Below, 9 films with (010) faces that contain tungsten with their density of states near the Fermi level and surface energy, each value calculated at the r2SCAN level in VASP 6.6.1.

```
crystal          crystal structure    film  DOS within 0.2 eV of the Fermi level (states/eV per atom)  surface energy (J/m²)
ReW3(010)                     Immm   8.9 Å                                                      0.868                  3.405
NbW(010)                      Cmmm  11.3 Å                                                      0.781                  2.817
NbW3(010)                     Cmmm   4.5 Å                                                      0.879                  3.139
W2MoSi4Ge2(010)               C2/m   6.9 Å                                                      0.659                  2.183
ThWB4(010)                    Cmmm  14.4 Å                                                      0.323                  2.316
VW3(010)                      Cmmm   6.7 Å                                                      0.932                  3.502
Ta2W2Mo(010)                    Cm   4.5 Å                                                      1.187                  3.063
NbWMo(010)                    Fmm2   6.8 Å                                                      1.000                  3.065
Ta2WMoSi8(010)                Cmm2  12.0 Å                                                      0.397                  2.226
```

Density of states near the Fermi level ranges from 0.323 states/eV per atom for ThWB4(010) to 1.187 states/eV per atom for Ta2W2Mo(010). Density of states near the Fermi level tends to follow surface energy: the entries with a higher surface energy mostly show a higher density of states near the Fermi level. ReW3(010) and Ta2W2Mo(010) do not fit the tendency. The surface energy of ReW3(010) is higher (3.405 J/m² against 3.063 J/m²), while its density of states near the Fermi level is lower (0.868 states/eV per atom against 1.187 states/eV per atom). ThWB4(010) and W2MoSi4Ge2(010) are another exception: ThWB4(010) has the higher surface energy (2.316 J/m² against 2.183 J/m²), yet its density of states near the Fermi level is lower (0.323 states/eV per atom against 0.659 states/eV per atom).